The table below lists the band gaps of 6 crystals that contain hafnium, calculated with revTPSS in VASP. The structures were taken from an earlier relaxation with PBE. The mean atomic mass in the table is not a calculated result but follows directly from the chemical formula.

```json
[
  {"crystal": "HfSnO4 (P2_1/m)", "band gap (eV)": 2.73, "mean atomic mass (u)": 60.2},
  {"crystal": "ZrHf2TiO8 (Pmm2)", "band gap (eV)": 2.40, "mean atomic mass (u)": 52.0},
  {"crystal": "ZrHfTi2S8 (Cmm2)", "band gap (eV)": 0.20, "mean atomic mass (u)": 51.8},
  {"crystal": "HfMoP2 (Imm2)", "band gap (eV)": 0.00, "mean atomic mass (u)": 84.1},
  {"crystal": "ZrHfTi2Se8 (Cmm2)", "band gap (eV)": 0.00, "mean atomic mass (u)": 83.1},
  {"crystal": "HfB2 (P6/mmm)", "band gap (eV)": 0.00, "mean atomic mass (u)": 66.7}
]
```

Crystals with a larger band gap tend to have a lower mean atomic mass. HfSnO4 and ZrHfTi2S8 run against this tendency. HfSnO4 has the larger band gap of the two (2.73 eV and 0.20 eV), while its mean atomic mass is higher (60.2 u and 51.8 u).